## Results for crystals of space group Cm: minimum direct gap, effective electron mass and effective hole mass

For 8 crystals of space group Cm, the minimum direct gap, effective electron mass and effective hole mass were calculated with PBEsol+D3 using SIESTA. The results are tabulated below. The crystal structures had been relaxed with PBEsol before these calculations. Mean atomic masses were taken from the formulas, not from the calculations.

```
crystal      minimum direct gap (eV)  electron mass (mₑ)  hole mass (mₑ)  mean atomic mass (u)
Cd7HgSe8                         0.5                0.05            0.15                101.20
Al3In3As2P4                      1.4                0.30            0.26                 58.26
NaLiAs2Se4                       0.6                0.11            0.47                 61.96
Cd7HgTe8                         0.6                0.05            0.15                125.52
Al2GaP2N                         0.4                0.35            0.47                 33.27
AlGaInAs3                        0.7                0.05            0.11                 72.72
Al3In3As4P2                      1.0                0.08            0.18                 65.59
Cd7HgS8                          1.1                0.11            0.31                 77.75
```

The mean effective hole mass was 0.18 mₑ among the 3 crystals that contain indium and 0.31 mₑ among the rest. Crystals with a larger effective hole mass mostly had a larger effective electron mass as well. Against this tendency, the effective electron mass of NaLiAs2Se4 (0.11 mₑ) was smaller than that of Al3In3As2P4 (0.30 mₑ), even though NaLiAs2Se4 had the larger effective hole mass (0.47 mₑ against 0.26 mₑ).

Whether every one of these crystals can actually be made was not settled by the calculations, and some are known only on paper.